The table below lists the density and net spin moment per atom of 8 crystals of space group P4/mmm, which I calculated with r2SCAN in VASP 6.6.1. Unlike the calculated columns, the mean atomic mass needs nothing beyond the formula.

| crystal | mean atomic mass (u) | density (g/cm³) | net moment per atom (μB) |
|---|---|---|---|
| La2NiSnO6 | 55 | 7.173 | 0.200 |
| Ba2TiRuO6 | 52 | 6.719 | 0.203 |
| BaHfFe2O6 | 52 | 7.684 | 0.796 |
| SrYFe2O5 | 41 | 5.532 | 0.952 |
| MnNi6Pd | 64 | 9.254 | 1.037 |
| Mn2CoNi | 57 | 7.873 | 2.265 |
| Mn2CoPt | 91 | 11.328 | 2.276 |
| Mn2CoPd | 69 | 8.518 | 2.322 |

I see a tendency for the mean atomic mass to follow the net spin moment per atom: where the net spin moment per atom is larger, the mean atomic mass is mostly higher too. I find that SrYFe2O5 and La2NiSnO6 break the tendency. SrYFe2O5 has the larger net spin moment per atom (0.952 μB to 0.200 μB), while its mean atomic mass, 41 u, is lower than that of La2NiSnO6, 55 u.